Lead-doped crystals that contain phosphorus: substitution energy and distance to the site's neighbours

Here we collect calculated values of the substitution energy and distance to the site's neighbours for 10 lead-doped crystals that contain phosphorus. Every value comes from PBEsol calculations run in GPAW.

```
crystal,crystal structure,defect,substitution energy (eV),mean distance to neighbours (Å)
Al4As3P,Pmm2,"Pb-doped, cell of 32 atoms",2.097,2.7328
LiZnP,half-Heusler,"Pb-doped, cell of 48 atoms",4.660,2.7085
Al2AsP,R3m,"Pb-doped, +0.5% biaxial strain in the (0001) plane, cell of 28 atoms",2.287,2.7061
AlInAsP,Pm,"Pb-doped, cell of 24 atoms",1.447,2.7010
Al2In3AsP4,Cm,"Pb-doped, cell of 30 atoms",1.532,2.7007
Al3In3AsP5,P3m1,"Pb-doped, cell of 48 atoms",1.407,2.6832
Al5B2As5P2,R3m,"Pb-doped, cell of 42 atoms",2.389,2.6791
Al3InP4,P-4m2,"Pb-doped, cell of 32 atoms",1.615,2.6677
AlP,wurtzite,"Pb-doped, cell of 36 atoms",2.361,2.6459
InBP2,R3m,"Pb-doped, cell of 28 atoms",1.453,2.5841
```

- The largest distance to the site's neighbours in the table belongs to Pb-doped Al4As3P, at 2.7328 Å, and the smallest to Pb-doped InBP2, at 2.5841 Å.
- Knowing the distance to the site's neighbours of a crystal here tells us little about its substitution energy.
- Averaged over the 6 crystals that contain arsenic, the distance to the site's neighbours is 2.7005 Å. For the remaining crystals it is 2.6515 Å.